Work function and surface energy of films that contain carbon

The work function and surface energy shown here for 12 films that contain carbon are calculated values. The unnamed code was used, with PBEsol as the method.

| crystal | crystal structure | film | work function (eV) | surface energy (J/m²) |
|---|---|---|---|---|
| WMoSi2C4(11-20) | P3m1 | 6.2 Å | 4.8 | 2.283 |
| Si5C3(11-20) | P3m1 | 6.3 Å | 4.7 | 1.566 |
| HfTa4C5(100) | C2/m | 13.7 Å | 4.5 | 3.911 |
| TiTaWC3(11-20) | P3m1 | 4.6 Å | 4.3 | 3.544 |
| YMn2GeC(100) | Cmcm | 7.4 Å | 4.0 | 2.214 |
| Ta2Nb2C3(11-20) | R3m | 4.7 Å | 3.9 | 3.500 |
| TiVC2(110) | P4/mmm | 4.2 Å | 3.8 | 1.827 |
| TaVC2(110) | P4/mmm | 6.5 Å | 3.8 | 1.689 |
| Ti3CN2(100) | C2/m | 9.0 Å | 3.7 | 3.573 |
| TiNbAlC(11-20) | P-6m2 | 7.6 Å | 3.5 | 2.825 |
| HfTiCN(11-20) | R3m | 9.4 Å | 3.4 | 3.413 |
| HfTaNbC3(010) | Imm2 | 6.7 Å | 3.4 | 1.764 |

Between work function and surface energy, no clear connection can be made out for these crystals.